## Formation energy and volume per atom of crystals of three elements

Here are 11 crystals of three elements together with their formation energy and volume per atom. These values are calculated, not measured: the method is SOGGA11, and the program is VASP 6.6.1. The mean atomic mass needs no calculation of the electronic structure. The formula is enough to give it.

| crystal | formation energy (eV/atom) | mean atomic mass (u) | volume per atom (Å³) |
|---|---|---|---|
| B3PN2 (Imm2) | -0.498 | 15.24 | 7.53 |
| BaAl2O4 (P6_322) | -2.743 | 36.47 | 15.69 |
| Ti3MoN4 (P-6m2) | -1.208 | 36.95 | 9.75 |
| V3MoN4 (P-6m2) | -1.025 | 38.10 | 8.97 |
| Co2Si3Ge (Pn-3m) | -0.326 | 45.79 | 13.71 |
| NiPdB (P4/nbm) | -0.107 | 58.64 | 10.82 |
| Ca2AuP (Heusler) | -0.887 | 77.03 | 23.89 |
| Al2RuMo5 (P-4m2) | -0.252 | 79.35 | 14.93 |
| Al2WMo5 (P-4m2) | -0.235 | 89.69 | 15.21 |
| InFe2Pb (Imm2) | 0.048 | 108.43 | 19.64 |
| Lu2BiAs (P4/nmm) | -0.944 | 158.46 | 31.18 |

The volume per atom ranges from 7.53 Å³ for B3PN2 up to 31.18 Å³ for Lu2BiAs. In most rows, the mean atomic mass is higher when the volume per atom is larger. This is a tendency rather than a strict rule. An exception appears with BaAl2O4 and NiPdB. Although BaAl2O4 has the larger volume per atom (15.69 Å³ against 10.82 Å³), its mean atomic mass of 36.47 u is lower than the 58.64 u of NiPdB. The same kind of exception turns up again for Ca2AuP and Al2WMo5. Here Ca2AuP has the larger volume per atom, 23.89 Å³ against 15.21 Å³ for Al2WMo5, yet its mean atomic mass of 77.03 u is lower than the 89.69 u found for Al2WMo5. Splitting the table helps here. The 3 crystals that contain nitrogen average 8.75 Å³ in volume per atom, while the rest average 18.13 Å³.